Calculated density of states near the Fermi level and maximum atomic spin moment for point defects in crystals that contain iridium

For 7 point defects in crystals that contain iridium, the density of states near the Fermi level and maximum atomic spin moment were calculated with PBE. The calculations were done in SIESTA. The table shows the results. The structures used here come from an earlier relaxation with PBEsol.

| crystal | crystal structure | defect | DOS within 0.4 eV of the Fermi level (states/eV per atom) | max. spin moment of an atom (μB) |
|---|---|---|---|---|
| CaIrO3 | Cmcm | Ta-doped, cell of 30 atoms | 0.37 | 0.492 |
| Al3CoNiIr | P4mm | Ni vacancy, cell of 23 atoms | 0.38 | 0.434 |
| Al5Co2Ni2Ir | R3m | 20% Sn | 0.57 | 0.000 |
| Al2FeIr | Heusler | 25% Zn | 0.79 | 0.990 |
| Co3Ir | P-6m2 | 25% Mn | 1.16 | 2.526 |
| Co2Pt3Ir | P-3m1 | 16.7% Pd | 1.20 | 1.891 |
| Co2NiIr | P3m1 | 25% Fe | 1.24 | 2.514 |

Most crystals with a higher density of states near the Fermi level also show a larger maximum atomic spin moment. This does not have to hold for every pair. One exception can be seen when Al5Co2Ni2Ir with 20% Sn is compared with Ta-doped CaIrO3. Al5Co2Ni2Ir with 20% Sn has the higher density of states near the Fermi level, 0.57 states/eV per atom against 0.37 states/eV per atom. But its maximum atomic spin moment is smaller, 0.000 μB against 0.492 μB. The maximum atomic spin moment ranges from 0.000 μB for Al5Co2Ni2Ir with 20% Sn to 2.526 μB for Co3Ir with 25% Mn.